Effective electron mass and band gap of crystals that contain oxygen

Using PBE+D4 as implemented in VASP, we computed the effective electron mass and band gap of 12 crystals that contain oxygen, and the table shows them side by side. Before these calculations, the crystal structures were relaxed with PBE. No calculation is behind the mean atomic mass. The formula of each crystal determines it.

\begin{tabular}{lrrrr}
\hline
crystal & structure & mean atomic mass (u) & electron mass (mₑ) & band gap (eV) \\
\hline
Mg3ZnCdO5 & Cm & 33.1 & 0.27 & 1.563 \\
SiO2 & P6\_3/mmc & 20.0 & 0.57 & 5.288 \\
MgZn3CdO5 & Cm & 41.3 & 0.15 & 0.749 \\
Mg2Zn2CdO5 & Cm & 37.2 & 0.22 & 1.127 \\
MgO & P6\_3mc & 20.2 & 0.34 & 3.453 \\
Ca4B3SbO10 & Cm & 26.4 & 0.89 & 2.905 \\
CaZnCd2O4 & Pm & 49.3 & 0.18 & 0.727 \\
Zn6Al3GaO12 & Cm & 33.4 & 0.24 & 1.455 \\
Zn4B3SbO10 & Cm & 32.0 & 0.94 & 2.324 \\
SiO2 & P3\_121 & 20.0 & 0.50 & 5.569 \\
MgZnCd2O4 & Pm & 47.3 & 0.14 & 0.538 \\
Cd4B3SbO10 & Cm & 42.4 & 0.91 & 1.752 \\
\hline
\end{tabular}

A larger band gap generally goes with a larger effective electron mass here, although individual crystals may not follow it. The rule does not hold for every pair. SiO2 (P3_121) has a larger band gap than Zn4B3SbO10 (5.569 eV against 2.324 eV), yet a smaller effective electron mass (0.50 mₑ against 0.94 mₑ).

Across the table, effective electron masses run from 0.14 mₑ for MgZnCd2O4 to 0.94 mₑ for Zn4B3SbO10. Those that contain boron, 3 in all, reach a mean effective electron mass of 0.91 mₑ, while the remaining crystals average 0.29 mₑ. Measured band gaps are usually larger than those calculated with PBE+D4.